For 7 crystals of space group P6_3/mmc that contain aluminium I calculated the mean nearest-neighbour distance and density with LDA, using Quantum ESPRESSO 7.5, and collected the results below. No calculation is behind the mean atomic mass. It is read off the formula.

| crystal | mean nearest-neighbour distance (Å) | density (g/cm³) | mean atomic mass (u) |
|---|---|---|---|
| AlCuO2 | 1.847 | 5.29 | 31 |
| AlInO3 | 1.921 | 5.95 | 38 |
| Ti2AlC | 2.266 | 4.21 | 34 |
| Zr2AlC | 2.451 | 5.52 | 55 |
| Al | 2.819 | 2.82 | 27 |
| MgAl3 | 2.838 | 2.56 | 26 |
| Mg3Al | 3.006 | 2.09 | 25 |

Density and mean nearest-neighbour distance tend to move in opposite directions here. The crystals with a higher density mostly show a smaller mean nearest-neighbour distance. AlInO3 and AlCuO2 go against this. AlInO3 has the higher density of the two (5.95 g/cm³ against 5.29 g/cm³), yet its mean nearest-neighbour distance is larger: 1.921 Å against 1.847 Å.